## Calculated change in volume per atom, substitution energy, density of states near the Fermi level and distance to the site's neighbours for lead-doped crystals

Below are 19 lead-doped crystals. For each, change in volume per atom, substitution energy, density of states near the Fermi level and distance to the site's neighbours were computed with PBE in VASP.

```json
[
  {"crystal": "Ti2CN", "crystal structure": "R-3m", "defect": "Pb-doped, cell of 28 atoms", "change in volume (%)": 4.3, "substitution energy (eV)": 9.062, "DOS within 0.4 eV of the Fermi level (states/eV per atom)": 0.351, "mean distance to neighbours (Å)": 2.3032},
  {"crystal": "ZrHfTi2N4", "crystal structure": "P2/m", "defect": "Pb-doped, cell of 32 atoms", "change in volume (%)": 3.1, "substitution energy (eV)": 7.624, "DOS within 0.4 eV of the Fermi level (states/eV per atom)": 0.399, "mean distance to neighbours (Å)": 2.4410},
  {"crystal": "TaWMoN3", "crystal structure": "R3", "defect": "Pb-doped, +0.75% biaxial strain in the (0001) plane, cell of 24 atoms", "change in volume (%)": 3.2, "substitution energy (eV)": 3.550, "DOS within 0.4 eV of the Fermi level (states/eV per atom)": 0.438, "mean distance to neighbours (Å)": 2.4643},
  {"crystal": "Zr2TiN3", "crystal structure": "P2/m", "defect": "Pb-doped, cell of 24 atoms", "change in volume (%)": 3.3, "substitution energy (eV)": 6.505, "DOS within 0.4 eV of the Fermi level (states/eV per atom)": 0.375, "mean distance to neighbours (Å)": 2.5004},
  {"crystal": "LiAg2AsO4", "crystal structure": "I-42m", "defect": "Pb-doped, cell of 32 atoms", "change in volume (%)": 3.1, "substitution energy (eV)": -0.801, "DOS within 0.4 eV of the Fermi level (states/eV per atom)": 0.096, "mean distance to neighbours (Å)": 2.5445},
  {"crystal": "Al6CoAg3", "crystal structure": "P3m1", "defect": "Pb-doped, cell of 30 atoms", "change in volume (%)": 3.3, "substitution energy (eV)": 1.374, "DOS within 0.4 eV of the Fermi level (states/eV per atom)": 0.301, "mean distance to neighbours (Å)": 2.6111},
  {"crystal": "AlNi", "crystal structure": "CsCl type", "defect": "Pb-doped, cell of 32 atoms", "change in volume (%)": 3.0, "substitution energy (eV)": 3.060, "DOS within 0.4 eV of the Fermi level (states/eV per atom)": 0.436, "mean distance to neighbours (Å)": 2.6351},
  {"crystal": "Si2GeSn", "crystal structure": "P3m1", "defect": "Pb-doped, cell of 36 atoms", "change in volume (%)": 0.6, "substitution energy (eV)": 0.774, "DOS within 0.4 eV of the Fermi level (states/eV per atom)": 0.098, "mean distance to neighbours (Å)": 2.6640},
  {"crystal": "TiS", "crystal structure": "WC type", "defect": "Pb-doped, cell of 36 atoms", "change in volume (%)": 3.9, "substitution energy (eV)": 5.283, "DOS within 0.4 eV of the Fermi level (states/eV per atom)": 0.442, "mean distance to neighbours (Å)": 2.7128},
  {"crystal": "Ni2CuSn", "crystal structure": "Amm2", "defect": "Pb-doped, cell of 32 atoms", "change in volume (%)": 0.9, "substitution energy (eV)": 1.162, "DOS within 0.4 eV of the Fermi level (states/eV per atom)": 0.619, "mean distance to neighbours (Å)": 2.7311},
  {"crystal": "AlNiCuAg", "crystal structure": "F-43m", "defect": "Pb-doped, cell of 32 atoms", "change in volume (%)": 2.9, "substitution energy (eV)": 2.009, "DOS within 0.4 eV of the Fermi level (states/eV per atom)": 0.414, "mean distance to neighbours (Å)": 2.7515},
  {"crystal": "AlInSbP", "crystal structure": "P3m1", "defect": "Pb-doped, cell of 36 atoms", "change in volume (%)": 0.8, "substitution energy (eV)": 1.129, "DOS within 0.4 eV of the Fermi level (states/eV per atom)": 0.184, "mean distance to neighbours (Å)": 2.8503},
  {"crystal": "LiTlPd2", "crystal structure": "I4/mmm", "defect": "Pb-doped, cell of 32 atoms", "change in volume (%)": 0.2, "substitution energy (eV)": -0.148, "DOS within 0.4 eV of the Fermi level (states/eV per atom)": 0.283, "mean distance to neighbours (Å)": 2.8790},
  {"crystal": "PdBi", "crystal structure": "NiAs type", "defect": "Pb-doped, cell of 32 atoms", "change in volume (%)": -0.1, "substitution energy (eV)": 0.154, "DOS within 0.4 eV of the Fermi level (states/eV per atom)": 0.513, "mean distance to neighbours (Å)": 2.8909},
  {"crystal": "Al10WMo", "crystal structure": "P312", "defect": "Pb-doped, cell of 36 atoms", "change in volume (%)": 2.6, "substitution energy (eV)": 2.590, "DOS within 0.4 eV of the Fermi level (states/eV per atom)": 0.212, "mean distance to neighbours (Å)": 2.9120},
  {"crystal": "Ti2AlN", "crystal structure": "P6_3/mmc", "defect": "Pb-doped, cell of 32 atoms", "change in volume (%)": 1.6, "substitution energy (eV)": 1.115, "DOS within 0.4 eV of the Fermi level (states/eV per atom)": 0.464, "mean distance to neighbours (Å)": 2.9541},
  {"crystal": "Nb3Ga", "crystal structure": "Pm-3n", "defect": "Pb-doped, cell of 32 atoms", "change in volume (%)": 1.6, "substitution energy (eV)": 1.314, "DOS within 0.4 eV of the Fermi level (states/eV per atom)": 1.246, "mean distance to neighbours (Å)": 2.9983},
  {"crystal": "LuInAu2", "crystal structure": "Heusler", "defect": "Pb-doped, cell of 32 atoms", "change in volume (%)": 0.9, "substitution energy (eV)": 0.584, "DOS within 0.4 eV of the Fermi level (states/eV per atom)": 0.369, "mean distance to neighbours (Å)": 3.0950},
  {"crystal": "In", "crystal structure": "I-43m", "defect": "Pb-doped, cell of 29 atoms", "change in volume (%)": 0.3, "substitution energy (eV)": -0.030, "DOS within 0.4 eV of the Fermi level (states/eV per atom)": 0.456, "mean distance to neighbours (Å)": 3.6638}
]
```

No crystal in the table exceeds Pb-doped Ti2CN in substitution energy, at 9.062 eV. None falls below Pb-doped LiAg2AsO4, at -0.801 eV. Substitution energy and change in volume per atom go together, as a rule. A higher substitution energy mostly comes with a larger change in volume per atom. Pb-doped Ni2CuSn breaks the tendency. With 1.162 eV, its substitution energy is higher than the -0.801 eV of Pb-doped LiAg2AsO4. Its change in volume per atom of 0.9 % is smaller than the 3.1 % of Pb-doped LiAg2AsO4. The mean substitution energy is 5.918 eV for the 5 crystals that contain titanium, and 1.194 eV for the rest.